This data set holds 11 films that contain titanium with their surface energy, ionisation energy and electron affinity, all calculated with PBE using CP2K 2026.2.

\begin{tabular}{lrrrrr}
\hline
crystal & crystal structure & film & surface energy (J/m²) & ionisation energy (eV) & electron affinity (eV) \\
\hline
KTiS2(11-20) & R-3m & 5.5 Å & 0.3 & 3.1 & 3.022 \\
TiO2(100) & P4\_2/mnm & 4.6 Å & 0.6 & 8.0 & 4.815 \\
TiInAs2(11-20) & P3m1 & 6.3 Å & 0.4 & 4.8 & 4.672 \\
TiGe2O6(001) & C2 & 11.7 Å & 0.4 & 8.2 & 4.306 \\
TiGeO4(010) & Cmmm & 9.6 Å & 1.0 & 7.6 & 6.971 \\
TiAlPdAs(100) & Pmn2\_1 & 3.6 Å & 1.1 & 4.2 & 4.200 \\
TiPtGe(110) & half-Heusler & 4.2 Å & 1.8 & 4.3 & 4.196 \\
Sr2HfTiO6(100) & I4/m & 11.3 Å & 1.0 & 6.1 & 3.101 \\
CaTi2O5(010) & Pmmn & 17.6 Å & 0.6 & 6.7 & 4.029 \\
Ti2SeS(100) & Imm2 & 6.7 Å & 1.3 & 3.9 & 3.863 \\
TiSiC2(11-20) & P3m1 & 6.5 Å & 1.9 & 4.1 & 3.362 \\
\hline
\end{tabular}

The highest ionisation energy in the table belonged to TiGe2O6(001) (8.2 eV), the lowest to KTiS2(11-20) (3.1 eV). Where the ionisation energy was higher, the electron affinity was mostly larger too. An example that did not follow was Sr2HfTiO6(100) against TiAlPdAs(100). The ionisation energy was 6.1 eV for Sr2HfTiO6(100) and 4.2 eV for TiAlPdAs(100), yet the electron affinity of Sr2HfTiO6(100) (3.101 eV) was smaller than that of TiAlPdAs(100) (4.200 eV).